Table of formation energy and mean nearest-neighbour distance for crystals that contain antimony

The table contains 11 crystals that contain antimony. For each crystal it shows the formation energy and mean nearest-neighbour distance, calculated with PBEsol in Quantum ESPRESSO.

| crystal | structure | formation energy (eV/atom) | mean nearest-neighbour distance (Å) |
|---|---|---|---|
| Au3SbO4 | P-43n | -0.12 | 2.11 |
| Ca12Bi2Sb3PO3 | Fmm2 | -1.65 | 2.63 |
| SbAs | CsCl type | 0.27 | 3.06 |
| AlGaSbAs | Cm | -0.21 | 2.51 |
| ScSbS2 | C2/c | -1.22 | 2.55 |
| AlSb | zinc blende | -0.12 | 2.67 |
| Al2Ga2Sb2PN | P2 | -0.14 | 2.21 |
| Al2In2SbAsP2 | Pmm2 | -0.26 | 2.48 |
| Al2GaInSb2P2 | Cm | -0.18 | 2.49 |
| Ga4Sb3P | Pmm2 | -0.16 | 2.50 |
| ZnAgSbO4 | I-4 | -0.95 | 1.97 |

SbAs has the largest mean nearest-neighbour distance, 3.06 Å. ZnAgSbO4 has the smallest, 1.97 Å. Knowing the formation energy of a crystal in this table does not tell us much about its mean nearest-neighbour distance.